## Crystals of space group F-43m and their calculated density and volume per atom

Calculations with EAM in LAMMPS 22 Jul 2025 have given us the density and volume per atom of 18 crystals of space group F-43m, which are set out in the table below. Unlike the other columns, the mean atomic mass was not calculated but taken from the formula of each crystal.

```
crystal   mean atomic mass (u)  density (g/cm³)  volume per atom (Å³)
ZrAlFe4                  56.93            7.000                 13.50
FeCoNi2                  58.04            8.524                 11.31
ZrNi5                    64.11            8.761                 12.15
AlNiCuAg                 64.27            7.450                 14.33
AlCu2Ag                  65.49            7.469                 14.56
NiCu2Ag                  73.41            9.017                 13.52
TiTaNi4                  77.26           10.118                 12.68
TiCu4Pt                  82.86           10.789                 12.75
TiNiCuW                  88.49           10.439                 14.08
TiCu2Au                  92.98           10.283                 15.02
TiNiWMo                  96.59           10.493                 15.29
AlCoAgPt                 97.22           11.209                 14.40
FeCoAgPb                107.46           10.428                 17.11
FePd2Pt                 115.94           13.980                 13.77
NiAgAu2                 140.13           14.828                 15.69
TiAlPt4                 142.53           14.483                 16.34
TaCoW2                  151.89           16.240                 15.53
AgAu2Pd                 152.06           15.262                 16.54
```

Among these crystals, FeCoAgPb has the largest volume per atom, at 17.11 Å³, while FeCoNi2 has the smallest, at 11.31 Å³. There is a general tendency for the mean atomic mass to be higher where the volume per atom is larger, even if not every crystal follows it.

This tendency does not hold everywhere. AlNiCuAg has a larger volume per atom than TiCu4Pt (14.33 Å³ against 12.75 Å³), yet its mean atomic mass of 64.27 u is lower than the 82.86 u of TiCu4Pt. Taking the mean volume per atom separately, we obtain 15.75 Å³ for the 3 crystals that contain gold and 14.09 Å³ for all others.

These results leave open whether every one of the crystals can be produced, since some of them exist only as calculated structures.